The following table contains calculated values of the maximum zone-centre phonon frequency without LO shift, Poisson's ratio, transverse speed of sound and Young's modulus for 16 crystals that contain copper. The calculations were performed in MACE with MACE-MPA-0+D3(BJ).

| crystal | max. phonon at Γ, no LO shift (cm⁻¹) | Poisson's ratio | transverse speed of sound (km/s) | Young's modulus (GPa) |
|---|---|---|---|---|
| TlCu7O4 (P2/m) | 610.4 | 0.426 | 1.27 | 31.95 |
| CuAgSe (Cmcm) | 238.8 | 0.333 | 1.51 | 43.72 |
| AlCd2CuTe4 (I-42m) | 283.9 | 0.359 | 1.62 | 39.56 |
| CuSiBiS (R3m) | 431.7 | 0.354 | 1.84 | 56.34 |
| Al2CuAgSe4 (I-4) | 358.7 | 0.370 | 1.93 | 50.27 |
| In2Cu2TeS3 (C2) | 300.4 | 0.358 | 1.95 | 53.88 |
| GaTlCu2S4 (I-4) | 318.6 | 0.356 | 2.05 | 62.60 |
| NbCu3Te2S2 (Cmm2) | 397.6 | 0.243 | 2.18 | 65.54 |
| ScIn3Cu4O8 (C2/m) | 643.2 | 0.373 | 2.42 | 94.07 |
| GaInCu2O4 (P-3m1) | 678.6 | 0.355 | 2.62 | 115.09 |
| GaInCu2O4 (P2/m) | 645.7 | 0.349 | 2.70 | 121.59 |
| ScGaCu2O4 (P-3m1) | 701.4 | 0.355 | 2.83 | 113.98 |
| GaCu2BS4 (I-4) | 567.4 | 0.322 | 3.03 | 105.71 |
| AlGaCu2O4 (C2/m) | 695.0 | 0.325 | 3.35 | 167.80 |
| AlGaCu2O4 (R-3m) | 746.8 | 0.322 | 3.41 | 172.99 |
| ScAlCu2O4 (C2/m) | 720.1 | 0.332 | 3.50 | 156.33 |

As a rule, though not without exceptions, the crystals with the higher maximum zone-centre phonon frequency without LO shift are also those with the higher Young's modulus. One exception is TlCu7O4, compared with GaTlCu2S4. Although the maximum zone-centre phonon frequency without LO shift of TlCu7O4 is higher (610.4 cm⁻¹ against 318.6 cm⁻¹), its Young's modulus (31.95 GPa) is lower than that of GaTlCu2S4 (62.60 GPa). Separating the 8 crystals that contain oxygen from the rest gives mean maximum zone-centre phonon frequencies without LO shift of 680.1 cm⁻¹ and 362.1 cm⁻¹, respectively. Of the crystals in the table, AlGaCu2O4 (R-3m) has the highest maximum zone-centre phonon frequency without LO shift, at 746.8 cm⁻¹, and CuAgSe has the lowest, at 238.8 cm⁻¹.